For 13 crystals with the fcc structure, the table gives the Fermi velocity and density of states near the Fermi level as calculated with LDA in FLEUR MaX-R8.1. The structures entering these calculations are those obtained earlier by relaxation with r2SCAN.

| crystal | mean Fermi velocity (×10⁵ m/s) | DOS within 0.2 eV of the Fermi level (states/eV per atom) |
|---|---|---|
| Ti | 3.39 | 1.8 |
| Cu | 10.95 | 0.3 |
| Ni | 2.72 | 1.8 |
| Sc | 2.56 | 2.0 |
| Ta | 5.58 | 1.3 |
| Y | 3.31 | 1.6 |
| Ru | 6.84 | 1.1 |
| La | 4.07 | 2.0 |
| Ag | 14.00 | 0.3 |
| Pt | 4.23 | 1.8 |
| W | 4.75 | 1.3 |
| Ir | 7.89 | 0.9 |
| Rh | 6.08 | 1.3 |

No crystal here exceeds Ag in Fermi velocity, and none falls below Sc. A higher density of states near the Fermi level is, for the most part, accompanied by a lower Fermi velocity. La and Ni go against this tendency: La has the higher density of states near the Fermi level of the two (2.0 states/eV per atom against 1.8 states/eV per atom), yet its Fermi velocity, 4.07 ×10⁵ m/s, is higher than that of Ni, 2.72 ×10⁵ m/s.